We calculate the elastic constant C44, elastic constant C11, shear modulus and density of 8 crystals of space group I4/mmm with SevenNet-l3i5, using SevenNet 0.13.0, and collect the results below.

```
crystal  C44 (GPa)  C11 (GPa)  shear modulus (GPa)  density (g/cm³)
Cs2RbI3       0.82         11                 2.51              3.5
BaSrAs        8.11         37                11.42              4.6
Cs2CdF4      10.05         57                13.65              4.8
Zr3C2N      125.40        416               140.76              6.7
LaCo2C2      15.55        279                46.61              7.4
MnNi2       148.63        355               106.78              9.0
CoNi3       144.94        315               102.74              9.0
FeCo2Ni     151.34        262                95.37              9.1
```

In general, where the density is higher, the elastic constant C44 is higher too. LaCo2C2 and Zr3C2N go the other way. LaCo2C2 has the higher density, 7.4 g/cm³ against 6.7 g/cm³, and still its elastic constant C44 is lower, 15.55 GPa against 125.40 GPa. FeCo2Ni tops the table in elastic constant C44 with 151.34 GPa. Cs2RbI3 sits at the bottom with 0.82 GPa. The 3 crystals that contain nickel have a mean elastic constant C44 of 148.30 GPa, the others 31.99 GPa.